None of the numbers below were measured. The distance to the site's neighbours and maximum atomic spin moment of these 13 point defects in crystals that contain boron were calculated with PBE in GPAW.

```
crystal    crystal structure                                           defect  mean distance to neighbours (Å)  max. spin moment of an atom (μB)
BN                         –                Ge-doped, sheet, cell of 32 atoms                             1.84                             0.178
B6P                     R-3m                        S-doped, cell of 28 atoms                             1.89                             0.259
BPO4                     I-4                       Cd-doped, cell of 30 atoms                             2.12                             0.051
Fe2B                  I4/mcm                                            25% C                             2.16                             2.085
FeCoMo4B4               P4/m                                           25% Ga                             2.21                             1.909
VB2                   P6/mmm                       Mn-doped, cell of 24 atoms                             2.30                             1.843
Co2B                  I4/mcm                       Se-doped, cell of 24 atoms                             2.32                             1.128
BP                         –                Ge-doped, sheet, cell of 32 atoms                             2.33                             0.059
BAs                        –                Si-doped, sheet, cell of 32 atoms                             2.35                             0.144
TiCrB                  P-62m                                         11.1% Cl                             2.35                             1.098
Nb3B4                   Immm  16.7% Cr, −2% biaxial strain in the (001) plane                             2.41                             1.008
CuBS2                  I-42d                        I-doped, cell of 32 atoms                             2.45                             0.071
MgFeB4                P6/mmm                       Li-doped, cell of 24 atoms                             2.49                             2.115
```

No crystal in the table exceeds the maximum atomic spin moment of Li-doped MgFeB4, at 2.115 μB, and none falls below that of Cd-doped BPO4, at 0.051 μB. Whatever the distance to the site's neighbours, the maximum atomic spin moment seems to go its own way in this table. On average, the maximum atomic spin moment is 2.036 μB for the 3 crystals that contain iron and 0.584 μB for the others.